Computed volume per atom and band gap for crystals that contain potassium

Calculation setup: r2SCAN+rVV10, code VASP. The table gives volume per atom and band gap for 17 crystals that contain potassium.

| crystal | volume per atom (Å³) | band gap (eV) |
|---|---|---|
| KZnF3 (cubic perovskite) | 13.1 | 4.56 |
| CsKAgAuCl6 (F-43m) | 26.1 | 0.00 |
| KCl (rock salt) | 30.3 | 5.82 |
| K4CdAs2 (R-3m) | 37.6 | 0.95 |
| KNbO3 (R3m) | 12.9 | 2.61 |
| KLaTe2 (R-3m) | 38.5 | 1.92 |
| K2Te (antifluorite) | 44.8 | 2.53 |
| KRh2P2 (I4/mmm) | 19.6 | 0.00 |
| KTaSe3 (cubic perovskite) | 26.0 | 0.00 |
| KWO3 (cubic perovskite) | 12.0 | 0.00 |
| KRe2S6 (Fd-3m) | 25.2 | 0.00 |
| KMnSb (P4/nmm) | 29.0 | 1.24 |
| KIn9CoNi (P-6m2) | 23.3 | 0.00 |
| KTiO3 (P4mm) | 14.6 | 0.00 |
| K2NaRhF6 (Fm-3m) | 14.1 | 2.62 |
| K2PtC2 (P-3m1) | 23.3 | 1.02 |
| KIn9Co2 (P6/mmm) | 23.1 | 0.00 |

- There is no discernible trend of volume per atom with band gap among these entries.
- The volume per atom of K2Te is the largest in the set (44.8 Å³), and that of KWO3 is the smallest (12.0 Å³).
- Mean volume per atom: 13.2 Å³ for the 3 crystals that contain oxygen, 26.7 Å³ for the remaining ones.